The table lists the minimum direct gap, ionisation energy and electron affinity of 6 films with (10-10) faces, calculated with PBE0@PBE in GPAW. Structure relaxation was done separately, with PBEsol, before these runs.

| crystal | crystal structure | film | minimum direct gap (eV) | ionisation energy (eV) | electron affinity (eV) |
|---|---|---|---|---|---|
| Ca2PbF6(10-10) | P-3m1 | 13.7 Å | 6.9 | 8.0 | 1.2 |
| ZnS(10-10) | wurtzite | 9.8 Å | 4.3 | 7.2 | 2.9 |
| GaN(10-10) | wurtzite | 8.3 Å | 3.5 | 6.9 | 3.3 |
| Ga2SbP(10-10) | – | 8 Å, P at the surface | 2.0 | 6.0 | 4.1 |
| SiC(10-10) | P6_3mc | 10.7 Å, H-capped | 4.2 | 6.0 | 1.7 |
| MgZnO2(10-10) | R-3m | 5.2 Å | 3.0 | 5.8 | 2.8 |

Of all entries, Ca2PbF6(10-10) has the highest ionisation energy (8.0 eV) and MgZnO2(10-10) the lowest ionisation energy (5.8 eV). Crystals with a higher ionisation energy mostly have a larger minimum direct gap as well. GaN(10-10) and SiC(10-10) run counter to this tendency. The ionisation energy of GaN(10-10) (6.9 eV) exceeds that of SiC(10-10) (6.0 eV), whereas the minimum direct gap of GaN(10-10) (3.5 eV) is smaller than that of SiC(10-10) (4.2 eV).